# Calculated density and mean nearest-neighbour distance of crystals that contain hydrogen

Listed below are 9 crystals that contain hydrogen with their density and mean nearest-neighbour distance, as obtained from CHGNet 0.3.0+D3(BJ) calculations in the chgnet package. Mean atomic mass: obtained from the formula, not computed.

| crystal | structure | density (g/cm³) | mean nearest-neighbour distance (Å) | mean atomic mass (u) |
|---|---|---|---|---|
| BaAlGeH | P3m1 | 4.7 | 2.122 | 59 |
| Cs4HBr2F | Cmmm | 4.1 | 3.129 | 89 |
| H2O | I4_1/amd | 1.6 | 0.990 | 6 |
| NaBH4 | P4_2/nmc | 1.2 | 1.415 | 6 |
| BaH2 | Pnma | 4.3 | 2.624 | 46 |
| H4CN2O | P-42_1m | 1.4 | 1.084 | 8 |
| ScH4NF4 | I4/mcm | 2.3 | 1.519 | 14 |
| ZnH6C2 | P2_1/c | 2.0 | 1.192 | 11 |
| NaBH4 | F-43m | 1.2 | 1.429 | 6 |

The table shows a tendency for the mean atomic mass to be higher in crystals whose mean nearest-neighbour distance is larger. The tendency does not hold in every case. Compare NaBH4 (P4_2/nmc) and H4CN2O: the former has the larger mean nearest-neighbour distance (1.415 Å against 1.084 Å), but its mean atomic mass is lower (6 u against 8 u). A further exception is NaBH4 (F-43m): its mean nearest-neighbour distance is larger than that of ZnH6C2 (1.429 Å against 1.192 Å), yet its mean atomic mass is lower (6 u against 11 u). Of all entries, Cs4HBr2F has the largest mean nearest-neighbour distance, 3.129 Å, and H2O the smallest mean nearest-neighbour distance, 0.990 Å.